**The band gaps of crystals that contain tin from calculation**

The table lists the band gaps of 10 crystals that contain tin, calculated with RPBE+D3 in GPAW. All calculations used structures previously relaxed with PBEsol. The column for mean atomic mass followed from the composition alone and did not depend on the calculations.

| crystal | structure | band gap (eV) | mean atomic mass (u) |
|---|---|---|---|
| CdCu2SnO4 | P-3m1 | 0.00 | 53 |
| ZnSnO2 | P2_1/m | 0.91 | 54 |
| SnC2O6 | C222 | 2.47 | 27 |
| Ge2SnO6 | C222 | 2.71 | 40 |
| GeSnO2 | P2_1/m | 0.26 | 56 |
| Sn3N4 | P6_3/m | 0.21 | 59 |
| SnSiO4 | P2_1/c | 1.99 | 35 |
| MgSnO2 | P2_1/m | 1.80 | 44 |
| SnCO4 | P2_1 | 1.88 | 32 |
| SnO2 | P3_221 | 1.92 | 50 |

Among these crystals, the band gap was largest for Ge2SnO6, with 2.71 eV, and smallest for CdCu2SnO4, with 0.00 eV. In general, a higher mean atomic mass went together with a smaller band gap, although not in every case. One deviation concerned Ge2SnO6 and SnCO4. Although Ge2SnO6 had the higher mean atomic mass, with 40 u against 32 u, its band gap (2.71 eV) was larger than that of SnCO4 (1.88 eV). A second deviation was observed for GeSnO2, whose mean atomic mass of 56 u exceeded the 53 u of CdCu2SnO4, and whose band gap of 0.26 eV was nonetheless larger than that of CdCu2SnO4 (0.00 eV).